Calculated density and lattice parameter a for crystals with the wurtzite structure

Calculations with MS2 in VASP gave density and lattice parameter a for 18 crystals with the wurtzite structure, as tabulated below. Mean atomic mass is taken from the formula and is not an output of the calculations.

| crystal | density (g/cm³) | mean atomic mass (u) | a (Å) |
|---|---|---|---|
| BeO | 3.04 | 12.5 | 2.69 |
| AlN | 3.29 | 20.5 | 3.10 |
| BP | 3.00 | 20.9 | 3.18 |
| GaN | 6.22 | 41.9 | 3.17 |
| MgSe | 3.28 | 51.6 | 4.21 |
| NbN | 6.83 | 53.5 | 3.16 |
| CdO | 6.48 | 64.2 | 3.67 |
| InN | 6.83 | 64.4 | 3.55 |
| CdS | 4.72 | 72.2 | 4.16 |
| InP | 4.70 | 72.9 | 4.16 |
| AlSb | 4.20 | 74.4 | 4.35 |
| MgTe | 3.75 | 76.0 | 4.57 |
| InAs | 5.57 | 94.9 | 4.30 |
| CdSe | 5.53 | 95.7 | 4.34 |
| HfN | 11.07 | 96.2 | 3.46 |
| TaN | 12.61 | 97.5 | 3.11 |
| InSb | 5.69 | 118.3 | 4.59 |
| CdTe | 5.77 | 120.0 | 4.60 |

The largest lattice parameter a in the table belongs to CdTe at 4.60 Å, the smallest to BeO at 2.69 Å. In most pairs of crystals, the one with the higher mean atomic mass also has the larger lattice parameter a. TaN and MgSe do not fit this pattern. Mean atomic mass is higher for TaN (97.5 u against 51.6 u), while its lattice parameter a is smaller (3.11 Å against 4.21 Å). With almost equal mean atomic mass (95.7 u, 97.5 u), CdSe and TaN still differ in lattice parameter a, at 4.34 Å and 3.11 Å. Mean lattice parameter a is 3.26 Å for the 6 crystals that contain nitrogen and 4.07 Å for the rest. In the series CdO 3.67 Å, CdS 4.16 Å, CdSe 4.34 Å, CdTe 4.60 Å, only one element changes, and lattice parameter a increases at every step.